Results for crystals of space group Pmm2 that contain nitrogen: lattice parameters a

The following table holds calculated values of the lattice parameters a for 15 crystals of space group Pmm2 that contain nitrogen. The calculations were done with PET-OMat-S+D3(BJ) in UPET 0.3.1. The mean atomic mass is not a result of the calculations but follows directly from the formula.

| crystal | a (Å) | mean atomic mass (u) |
|---|---|---|
| Zr2BrN2Cl | 3.5693 | 54.30 |
| Hf2BrN2Cl | 3.5202 | 83.39 |
| YScIn2N4 | 3.3253 | 52.44 |
| Ti2BrN2Cl | 3.2978 | 39.85 |
| YSc2InN4 | 3.2737 | 43.71 |
| YScAlInN4 | 3.2302 | 41.46 |
| Sc2GaInN4 | 3.1766 | 41.31 |
| YGa2InN4 | 3.1603 | 49.90 |
| Sc2AlInN4 | 3.1358 | 35.97 |
| YAl2InN4 | 3.0752 | 39.21 |
| YScAl2N4 | 3.0544 | 30.48 |
| InB3PN3 | 2.8568 | 27.53 |
| GaB3PN3 | 2.8071 | 21.89 |
| AlB3PN3 | 2.7954 | 16.55 |
| AlBN2 | 2.7546 | 16.45 |

The lattice parameter a and the mean atomic mass broadly rise together: the crystals with a larger lattice parameter a mostly have a higher mean atomic mass. Against this tendency, Ti2BrN2Cl has a larger lattice parameter a than YGa2InN4 (3.2978 Å against 3.1603 Å) and still a lower mean atomic mass (39.85 u against 49.90 u). When one element is exchanged for heavier members of the same group, as in AlB3PN3 2.7954 Å, GaB3PN3 2.8071 Å, InB3PN3 2.8568 Å, the lattice parameter a rises at each step. Averaged over the 4 crystals that contain boron, the lattice parameter a comes to 2.8035 Å. The other crystals give a mean of 3.2563 Å.